### Films with (010) faces: minimum direct gap, ionisation energy and electron affinity

The following 12 films with (010) faces are listed with their minimum direct gap, ionisation energy and electron affinity, as calculated in VASP with HSE06. Structures: relaxed with PBE prior to these calculations.

```
crystal          crystal structure    film  minimum direct gap (eV)  ionisation energy (eV)  electron affinity (eV)
Cd3TeSeS(010)                   Cm   8.8 Å                    2.305                   6.226                    3.92
HfPbS3(010)                   Pnma   5.7 Å                    2.655                   6.375                    3.77
HfTiO4(010)                   P2/c  11.2 Å                    4.940                   8.749                    3.90
Sb2Te2Se(010)                   Pm  10.5 Å                    0.579                   5.135                    4.56
Na2S(010)                     Pnma  10.8 Å                    2.718                   4.762                    2.04
KScBr4(010)                   Cmmm   5.3 Å                    4.056                   7.387                    3.33
Ge2N2O(010)                 Cmc2_1   5.8 Å                    2.757                   7.234                    4.48
Al5SbAs3P(010)                Imm2   8.2 Å                    1.873                   5.440                    3.99
MgSiN2(010)                 Pna2_1   6.5 Å                    4.231                   6.251                    2.39
ZnHg2Te3(010)                 Imm2  13.7 Å                    1.188                   5.455                    4.27
GaIn2Sb2As(010)               Imm2   6.7 Å                    0.853                   4.965                    4.38
GeSe2(010)                    Fdd2  22.1 Å                    1.988                   6.420                    4.44
```

Minimum direct gap and ionisation energy tend to rise together: where minimum direct gap is larger, ionisation energy is mostly higher. The tendency does not hold for Na2S(010) and ZnHg2Te3(010). Although the minimum direct gap of Na2S(010) (2.718 eV) is larger than that of ZnHg2Te3(010) (1.188 eV), its ionisation energy (4.762 eV) is lower than that of ZnHg2Te3(010) (5.455 eV). MgSiN2(010) and Ge2N2O(010) form another exception: MgSiN2(010) has the larger minimum direct gap (4.231 eV against 2.757 eV), yet its ionisation energy is lower (6.251 eV against 7.234 eV). The 3 crystals that contain antimony have a mean minimum direct gap of 1.102 eV, the others one of 2.982 eV.